### Maximum zone-centre phonon frequency without LO shift and Young's modulus of crystals that contain nickel

The values of maximum zone-centre phonon frequency without LO shift and Young's modulus shown here for 12 crystals that contain nickel were obtained from calculations with MACE-MPA-0, run in MACE.

| crystal | structure | max. phonon at Γ, no LO shift (cm⁻¹) | Young's modulus (GPa) |
|---|---|---|---|
| NiRuSi2 | P2_1 | 373 | 223.9 |
| Al4NiRhMo2 | R-3m | 352 | 143.9 |
| Ni3PdSi8 | Cmmm | 317 | 90.8 |
| Co2NiPd | P2_1/m | 262 | 214.3 |
| Fe2NiPt | P2/m | 248 | 190.5 |
| Ni2Pd2Rh3 | R3m | 240 | 249.7 |
| AlNiWMo | F-43m | 238 | 110.8 |
| CoNi2Pd3 | Amm2 | 233 | 156.6 |
| Ni8PtRu3 | C2/m | 233 | 252.1 |
| HfTaNi6 | P-6m2 | 226 | 230.8 |
| MnCo2Ni2Pt3 | P4mm | 223 | 226.2 |
| Ni3Ag2Sn2 | C2/m | 199 | 59.3 |

In this table, Young's modulus and maximum zone-centre phonon frequency without LO shift show no clear relation to each other.